The band gap, effective hole mass and effective electron mass of 9 crystals that contain scandium appear in the table that follows. They come from calculations with r2SCAN, carried out in the unnamed plane-wave code. Before these calculations were made, each structure was relaxed using PBEsol. The mean atomic mass is not a result of the calculations. It follows directly from the chemical formula.

```
crystal      structure  band gap (eV)  mean atomic mass (u)  hole mass (mₑ)  electron mass (mₑ)
KScTi2O6          Amm2           2.87                 27.58             1.6                3.52
YSc3Al2N6         C2/m           0.87                 30.15             0.4                0.29
Sc3Al2InN6        C2/m           1.25                 32.31             0.4                0.33
Sc4InN5           C2/m           1.11                 36.47             0.6                0.42
Sc3GaIn2N6        P3m1           1.26                 43.19             0.6                0.28
SrSc2HfO6          R32           3.54                 45.20             0.9                0.56
Sc2In4O9            Cm           2.43                 46.21             1.2                0.29
ScInN2            P3m1           1.16                 46.95             0.7                0.22
ScAl2Ga3As6       P3m1           1.17                 63.14             0.3                0.59
```

The band gap is largest for SrSc2HfO6 (3.54 eV) and smallest for YSc3Al2N6 (0.87 eV). Crystals with a larger band gap tend, on the whole, to have a larger effective hole mass as well. Compare Sc3Al2InN6 with Sc4InN5. The band gap of Sc3Al2InN6 is larger (1.25 eV against 1.11 eV), while its effective hole mass is smaller (0.4 mₑ against 0.6 mₑ). Splitting the table, the mean band gap is 2.95 eV for the 3 crystals that contain oxygen and 1.14 eV for the remaining ones.